Below, the table shows the distance to the site's neighbours and change in volume per atom of 12 point defects in crystals that contain phosphorus, as we calculate them with PET-MAD-S 1.6 in UPET.

```
crystal,crystal structure,defect,mean distance to neighbours (Å),change in volume (%)
Al2PN,R-3m,25% C,2.07,0.20
GaBAsP,R3m,"Ge-doped, cell of 28 atoms",2.26,-0.77
AlGa5As2P4,P3m1,5% Zn,2.36,-0.02
MoP2,Cmc2_1,"Sn-doped, cell of 36 atoms",2.41,1.76
GaInAsP,C222,"Ge-doped, −2.4% biaxial strain in the (110) plane, cell of 32 atoms",2.43,0.20
GaP,wurtzite,12.5% Cd,2.48,3.03
MoP,WC type,"Nb-doped, +1.2% biaxial strain in the (0001) plane, cell of 36 atoms",2.48,0.38
AlInP2,R3m,25% Sn,2.55,3.14
Nb2AsP,Pc,"Ti-doped, cell of 32 atoms",2.57,-0.22
Ga5As4P,R3m,6.25% Bi,2.62,1.78
In4As3P,Cmm2,16.7% Sn,2.75,2.89
ZrOsP,P-62m,16.7% Ta,2.96,-1.21
```

AlInP2 with 25% Sn has the largest change in volume per atom in the table (3.14 %), and ZrOsP with 16.7% Ta has the smallest change in volume per atom (-1.21 %). We find no clear connection between the change in volume per atom and the distance to the site's neighbours of these crystals.